### Calculated maximum zone-centre phonon frequency without LO shift and entropy at 298 K of crystals of space group I4/mmm

The table lists the maximum zone-centre phonon frequency without LO shift and entropy at 298 K of 16 crystals of space group I4/mmm, calculated with PET-OMAD-S in UPET.

| crystal | max. phonon at Γ, no LO shift (cm⁻¹) | entropy at 298 K (J/(K·mol of atoms)) |
|---|---|---|
| Ti2VC3 | 714 | 14.1 |
| Sc2AlN3 | 727 | 15.3 |
| Zr2TiC3 | 692 | 16.7 |
| Sc3GaN4 | 576 | 17.6 |
| Sc2GaN3 | 666 | 18.0 |
| Zr2HfN3 | 520 | 20.2 |
| Al3Ru2 | 391 | 23.3 |
| Al2Os | 447 | 23.7 |
| ScNi2Si2 | 478 | 24.6 |
| CaNi2P2 | 373 | 26.1 |
| YRu2P2 | 450 | 26.6 |
| YNi2Si2 | 382 | 26.8 |
| V2Ga | 265 | 27.9 |
| YRu2Ge2 | 293 | 32.5 |
| SrAg2Si2 | 410 | 35.1 |
| Hf2Cd | 141 | 43.8 |

A higher maximum zone-centre phonon frequency without LO shift is, for most entries, accompanied by a lower entropy at 298 K. Compared with Al3Ru2, YRu2P2 combines a higher maximum zone-centre phonon frequency without LO shift (450 cm⁻¹ versus 391 cm⁻¹) with a higher entropy at 298 K (26.6 J/(K·mol of atoms) versus 23.3 J/(K·mol of atoms)), contrary to the tendency stated above. Among the entries, 4 crystals contain nitrogen. Their mean entropy at 298 K is 17.8 J/(K·mol of atoms), against 26.8 J/(K·mol of atoms) for the rest of the table. With 43.8 J/(K·mol of atoms), Hf2Cd has the highest entropy at 298 K of all entries, whereas the entropy at 298 K of Ti2VC3, 14.1 J/(K·mol of atoms), is the lowest.